### Computed mean nearest-neighbour distance, lattice parameter c and lattice parameter b of crystals of space group Pmma that contain sulfur

The table gives mean nearest-neighbour distance, lattice parameter c and lattice parameter b of 7 crystals of space group Pmma that contain sulfur. These are calculated values, obtained with PBE+D3(BJ) in VASP.

```
crystal,mean nearest-neighbour distance (Å),c (Å),b (Å)
TaWS4,2.423,5.6105,3.2318
ReMoS4,2.388,5.4444,3.1101
WMoS4,2.401,5.4594,3.1516
VMoS4,2.350,5.4548,3.1415
S,2.332,3.9153,2.4486
ZrMoS4,2.444,5.8600,3.3119
NbMoS4,2.417,5.6033,3.2318
```

The mean nearest-neighbour distance of ZrMoS4 is the largest in the set (2.444 Å). The mean nearest-neighbour distance of S is the smallest (2.332 Å). Crystals with a larger lattice parameter c mostly have a larger mean nearest-neighbour distance as well. The trend fails for VMoS4 and ReMoS4. Of the two, VMoS4 has the larger lattice parameter c, at 5.4548 Å against 5.4444 Å. Yet its mean nearest-neighbour distance of 2.350 Å is smaller than the 2.388 Å of ReMoS4.